**A look at distance to the site's neighbours and density of states near the Fermi level across point defects in crystals that contain phosphorus**

Below you'll find the distance to the site's neighbours and density of states near the Fermi level of 17 point defects in crystals that contain phosphorus. Everything was calculated in the unnamed code at the r2SCAN level.

```
crystal	crystal structure	defect	mean distance to neighbours (Å)	DOS within 0.4 eV of the Fermi level (states/eV per atom)
AlGa2PN2	P3m1	C-doped, cell of 36 atoms	1.981	0.06
Ga4In2Sb3P3	Pmm2	Cd-doped, cell of 24 atoms	2.706	0.09
AlGaPN	Pmm2	Zn-doped, cell of 32 atoms	2.219	0.11
Ca3Au3Sb2P	P-6	8.33% S	3.048	0.12
In3Sb2P	P3m1	Sn-doped, cell of 24 atoms	2.843	0.12
Sr2Cu6P5	I4/mmm	As-doped, cell of 26 atoms	2.508	0.20
LiFeP	P4/nmm	Cu-doped, cell of 24 atoms	2.304	0.35
SrPt3P	P4/nmm	Al-doped, cell of 30 atoms	2.540	0.37
MoP	WC type	Bi-doped, cell of 36 atoms	2.669	0.38
Mo3P2C	R32	S-doped, cell of 24 atoms	2.447	0.43
Mg4P2Se	P4/mmm	Sb-doped, cell of 28 atoms	2.782	0.45
Nb4P3C	P3m1	5.56% S	2.652	0.45
InP	rock salt	Mg-doped, cell of 32 atoms	2.756	0.48
HgPt5P	P4/mmm	Ir-doped, cell of 28 atoms	2.869	0.51
Cu2PS4	I-42m	As-doped, cell of 56 atoms	2.197	0.70
Sc7P3	P6_3mc	W-doped, cell of 40 atoms	2.620	0.79
Cr3P	I-4	8.33% Co	2.631	0.89
```

- The largest distance to the site's neighbours in the table belongs to Ca3Au3Sb2P with 8.33% S, at 3.048 Å, and the smallest to C-doped AlGa2PN2, at 1.981 Å.
- Sorting by distance to the site's neighbours doesn't put density of states near the Fermi level in any recognisable order here.
- Averaged over the 3 crystals that contain antimony, distance to the site's neighbours comes to 2.866 Å. For all the others it's 2.513 Å.